For 11 crystals of space group Cc, the band gaps given here were calculated with HSE06@PBE, using GPAW 26.7.0. The calculations start from structures that had already been relaxed at the PBEsol level. Unlike the other columns, the mean atomic mass is obtained from the formula alone and not from the calculations.

```
crystal,band gap (eV),mean atomic mass (u)
AlAsN2O,4.813,29
MgZn3O4,3.144,36
HfSiGeN4,2.770,48
AlGaSbN3,2.396,43
Sr2SeSO2,2.331,53
Al2AsP,2.132,40
AlInAsP,2.018,62
Cd3TeSeS,1.289,96
SiGe,1.035,50
BaPI,0.885,98
GaB2Sb3,0.870,76
```

In general, a larger band gap goes together with a lower mean atomic mass in this set, although the relation is not strict. The tendency does not hold for HfSiGeN4 and Al2AsP. With a band gap of 2.770 eV, HfSiGeN4 exceeds Al2AsP (2.132 eV) in this respect, but its mean atomic mass of 48 u is higher than that of Al2AsP, which is 40 u. For the subset of 3 crystals that contain oxygen, the average band gap amounts to 3.429 eV, whereas the other crystals give an average of 1.674 eV. The largest band gap in the table belongs to AlAsN2O (4.813 eV), the smallest to GaB2Sb3 (0.870 eV).